The table below lists 13 crystals of space group I4mm with their mean nearest-neighbour distance and c-axis phonon-limited resistivity at 300 K, all calculated with r2SCAN in the unnamed plane-wave code.

```
crystal	mean nearest-neighbour distance (Å)	c-axis phonon-limited resistivity at 300 K (μΩ cm)
ScIrSi3	2.4403	36
LaGa3Pt	2.6363	33
SnAs	2.7024	73
BaCuGe3	2.7100	76
TaSiGe	2.7173	13
BaAuSi2Ge	2.7204	98
BaGa3Cu	2.7218	36
BaGa3Pt	2.7321	38
TaWMo	2.7469	5
NbWMo	2.7494	5
BaAl2AuGe	2.7581	107
BaIn2AuGe	2.8592	60
BaCuSn3	2.8621	78
```

If we take only the 3 crystals that contain gold, the mean c-axis phonon-limited resistivity at 300 K is 88 μΩ cm. For the rest it is 39 μΩ cm. In this table there is no clear relation between the c-axis phonon-limited resistivity at 300 K and the mean nearest-neighbour distance. One limit to keep in mind: calculations of this kind do not show whether a crystal can be made, and some of these exist only on paper.